### Density, formation energy and mean nearest-neighbour distance results for crystals that contain indium

For 12 crystals that contain indium, the density, formation energy and mean nearest-neighbour distance were calculated at the PBE level in VASP. The results are tabulated below. No calculation was needed for the mean atomic mass, which followed from the formula. These calculations did not establish whether every crystal listed could be made. Some of them existed only on paper.

```
crystal         structure  density (g/cm³)  formation energy (eV/atom)  mean nearest-neighbour distance (Å)  mean atomic mass (u)
In2Pt8As           P4/mmm             16.8                     −0.3430                               2.7164                169.56
Ti2InFe4As           R-3m              8.2                     −0.2597                               2.4552                 63.61
InSiPb           P6_3/mmc              7.7                      0.3823                               3.0805                116.70
In4Cu                Ccce              7.2                      0.0181                               2.7815                104.57
Zn5In                 R32              6.8                      0.0762                               2.6882                 73.62
GaIn6Sb             P-6m2              6.8                      0.0413                               3.3095                110.05
GaIn2Bi3             P3m1              6.7                      0.0222                               2.8833                154.38
AlIn2SbN2           I-4m2              6.0                     −0.2149                               2.2323                 67.73
In4BiSb3            P-4m2              5.7                     −0.0814                               2.8910                129.19
AlGa3In4Sb4As4        R3m              5.2                     −0.2112                               2.5878                 92.63
GaInP2             Pmn2_1              4.4                     −0.2968                               2.4293                 61.62
Al3InAs2N2           P3m1              4.3                     −0.3499                               2.0916                 46.70
```

Of all entries, GaIn6Sb had the largest mean nearest-neighbour distance (3.3095 Å) and Al3InAs2N2 the smallest (2.0916 Å). A larger mean nearest-neighbour distance mostly went together with a higher mean atomic mass. Against the tendency, GaIn6Sb shows a larger mean nearest-neighbour distance than In2Pt8As (3.3095 Å vs. 2.7164 Å), while its mean atomic mass is lower (110.05 u vs. 169.56 u).